### Density of states near the Fermi level and work function of films with (10-10) faces

I calculated the density of states near the Fermi level and work function of 13 films with (10-10) faces with PBEsol, running SIESTA, and set out the values in the table below. Before these calculations, I relaxed the structures with a different method, r2SCAN.

| crystal | crystal structure | film | DOS within 0.2 eV of the Fermi level (states/eV per atom) | work function (eV) |
|---|---|---|---|---|
| Nb2Al3Ni(10-10) | P6_3/mmc | 8.9 Å | 0.7 | 3.85 |
| ZrHfSn(10-10) | P-62m | 13.3 Å | 0.9 | 3.45 |
| TiGaNi(10-10) | P-62m | 5.8 Å | 1.2 | 3.94 |
| PtAs(10-10) | NiAs type | 6.7 Å | 0.6 | 4.93 |
| Ti3Sn(10-10) | P6_3/mmc | 15.2 Å | 1.3 | 3.98 |
| Mg2Pb(10-10) | CdI2 type | 8.8 Å | 0.4 | 3.44 |
| ZrO(10-10) | P-62m | 7.6 Å | 0.6 | 2.86 |
| YGaPt(10-10) | P-62m | 6.3 Å | 0.7 | 2.72 |
| TaW6(10-10) | R-3 | 10.3 Å | 0.7 | 4.22 |
| Pd2As(10-10) | P-62m | 17.3 Å | 0.5 | 4.82 |
| PtTe(10-10) | NiAs type | 7.3 Å | 0.6 | 4.60 |
| HfAl2(10-10) | P6_3/mmc | 13.5 Å | 0.4 | 3.64 |
| TaN(10-10) | P-62m | 12.0 Å | 0.3 | 4.12 |

The largest work function in the table belongs to PtAs(10-10) and the smallest to YGaPt(10-10). I have looked for a pattern linking density of states near the Fermi level and work function in these data and found none that is clear.